**Calculated values for sulfur-doped crystals: maximum atomic spin moment and gap between filled and empty levels**

For 6 sulfur-doped crystals, the maximum atomic spin moment and gap between filled and empty levels were computed with CP2K using LDA. The values are collected in the table below. Geometries were taken from an earlier relaxation with r2SCAN.

| crystal | crystal structure | defect | max. spin moment of an atom (μB) | gap between filled and empty levels (eV) |
|---|---|---|---|---|
| NiBr2 | – | S-doped, sheet, cell of 36 atoms | 1.304 | 0.000 |
| Ge3N4 | P31c | S-doped, cell of 28 atoms | 0.472 | 0.000 |
| LaBr3 | P6_3/m | S-doped, cell of 24 atoms | 0.778 | 0.400 |
| Cu2GeO4 | I4_1/amd | S-doped, cell of 28 atoms | 0.000 | 0.000 |
| CsAg2Br3 | Cmcm | S-doped, cell of 24 atoms | 0.386 | 0.067 |
| PbClF | P4/nmm | S-doped, cell of 24 atoms | 0.843 | 0.146 |

The gap between filled and empty levels gives little indication of the maximum atomic spin moment here.